Calculation results for point defects in crystals that contain vanadium, gap between filled and empty levels, change in volume per atom and distance to the site's neighbours

Calculations with PBE in VASP gave the gap between filled and empty levels, change in volume per atom and distance to the site's neighbours of 10 point defects in crystals that contain vanadium. These values are collected in the table.

```
crystal,crystal structure,defect,gap between filled and empty levels (eV),change in volume (%),mean distance to neighbours (Å)
V2SiS2N2,P-6m2,"O-doped, −2.4% biaxial strain in the (0001) plane, cell of 28 atoms",0.000,-1.467,1.74
V2O5,Pnma,"Cl-doped, cell of 28 atoms",0.051,-1.313,2.22
Ti3VO8,Pm,"N-doped, cell of 24 atoms",0.323,-0.855,1.80
Nb3VC2,P3m1,25% N,0.000,-0.751,2.16
GdVO4,I4_1/amd,16.7% Ge,0.028,0.304,1.77
VInO4,Cmcm,16.7% Sn,0.071,0.570,2.19
LiMgVO4,Cmcm,"N-doped, cell of 28 atoms",0.371,1.185,1.81
Li2VAlO4,P2/m,"Ga-doped, cell of 32 atoms",0.000,1.250,2.02
V2Mn2O7,C2/m,"In-doped, cell of 33 atoms",0.000,1.404,2.20
LaVO4,I4_1/amd,"Sn-doped, cell of 36 atoms",0.000,1.898,1.96
```

The gap between filled and empty levels and the change in volume per atom are not clearly related here.